This brief covers 13 crystals of four elements. The minimum direct gaps in the table come from my LDA calculations in CP2K 2026.2. I used structures that had already been relaxed with r2SCAN. Unlike the other columns, the mean atomic mass follows from the formula alone.

```
crystal            mean atomic mass (u)  minimum direct gap (eV)
Sc2AlIn2N5 (C2/m)                 41.66                    1.537
ScAl2B5P8 (Cm)                    25.05                    0.370
Sc6GaInN8 (C2)                    35.40                    0.860
FeSbO2F2 (C2/c)                   41.27                    0.717
K2GeSnCl6 (Pm)                    48.22                    3.083
Al2GaIn5N8 (Cm)                   50.62                    0.567
YSc2GaN4 (R-3m)                   38.07                    1.345
ZnCd2Se2S (I-4m2)                 80.03                    0.560
Sc3Al2GaN6 (Amm2)                 28.55                    1.694
ScAlGa4N6 (Cm)                    36.24                    2.367
Cd5PbSe4S2 (Cm)                   95.77                    1.111
Zn6TeSe3S2 (Pm)                   68.41                    0.760
Y2Sc3Al3N8 (Cm)                   31.61                    1.129
```

The mean atomic mass does not follow the minimum direct gap in any clear way here. I note that Cd5PbSe4S2 and Y2Sc3Al3N8 are close in minimum direct gap, 1.111 eV versus 1.129 eV, yet far apart in mean atomic mass, 95.77 u versus 31.61 u.